Calculated lattice parameter a and net spin moment per atom of crystals of space group P4mm that contain nickel

The values in this table are calculated lattice parameter a and net spin moment per atom for 14 crystals of space group P4mm that contain nickel, obtained with PBE as implemented in SIESTA.

```json
[
  {"crystal": "Fe3NiPt", "a (Å)": 2.707, "net moment per atom (μB)": 1.90},
  {"crystal": "CrFeNi2", "a (Å)": 2.464, "net moment per atom (μB)": 0.69},
  {"crystal": "ZnCoNiSn", "a (Å)": 3.092, "net moment per atom (μB)": 0.20},
  {"crystal": "MnFeCo3Ni3", "a (Å)": 3.553, "net moment per atom (μB)": 1.54},
  {"crystal": "FeNiPtMo", "a (Å)": 2.686, "net moment per atom (μB)": 0.86},
  {"crystal": "CrFeNiPt", "a (Å)": 2.622, "net moment per atom (μB)": 0.92},
  {"crystal": "MnFeNi3Pd3", "a (Å)": 3.777, "net moment per atom (μB)": 1.20},
  {"crystal": "CoNiCu2", "a (Å)": 2.518, "net moment per atom (μB)": 0.54},
  {"crystal": "FeNiPtW", "a (Å)": 2.703, "net moment per atom (μB)": 0.84},
  {"crystal": "TaFeNiPt", "a (Å)": 2.780, "net moment per atom (μB)": 0.88},
  {"crystal": "MnFeNi3Pt3", "a (Å)": 3.798, "net moment per atom (μB)": 1.21},
  {"crystal": "FeCoNi2", "a (Å)": 2.484, "net moment per atom (μB)": 1.40},
  {"crystal": "MnFeNi2", "a (Å)": 2.465, "net moment per atom (μB)": 1.10},
  {"crystal": "Al3CoNiIr", "a (Å)": 2.944, "net moment per atom (μB)": 0.08}
]
```

The lattice parameter a and the net spin moment per atom show no clear relation in this table. The lattice parameter a is largest for MnFeNi3Pt3 (3.798 Å) and smallest for CrFeNi2 (2.464 Å).